The volume per atom and minimum direct gap listed here for 15 crystals that contain copper are calculated values. We obtained them with r2SCAN in GPAW.

| crystal | volume per atom (Å³) | minimum direct gap (eV) |
|---|---|---|
| CuAgS (Cmcm) | 18.457 | 0.45 |
| InCd2CuS4 (I-42m) | 23.220 | 0.58 |
| Cu2HgI4 (P-42m) | 34.044 | 0.68 |
| ZnCu2GeS4 (I-42m) | 18.586 | 0.75 |
| CuBr (wurtzite) | 22.903 | 0.89 |
| K5CuSe3 (P-62m) | 35.360 | 0.93 |
| CuBiF4 (R-3m) | 14.099 | 1.07 |
| Cu2AgBr3 (Cmcm) | 25.861 | 1.11 |
| Cu3AgI4 (P-43m) | 29.624 | 1.51 |
| NaCu2Br3 (Cmcm) | 26.242 | 1.83 |
| Cu2Se (Pn-3m) | 23.104 | 1.93 |
| Mg2AlCuTe4 (I-42m) | 30.476 | 1.95 |
| NaCuH2S2 (Pccm) | 16.378 | 2.03 |
| LuCuS2 (P3m1) | 19.412 | 2.30 |
| LiCuCl2 (R-3m) | 16.724 | 2.62 |

K5CuSe3 has the largest volume per atom in the table, at 35.360 Å³. The smallest volume per atom belongs to CuBiF4, at 14.099 Å³. In this table the minimum direct gap and the volume per atom show no clear relation. On average, the volume per atom is 19.211 Å³ for the 5 crystals that contain sulfur, and 25.844 Å³ for the rest.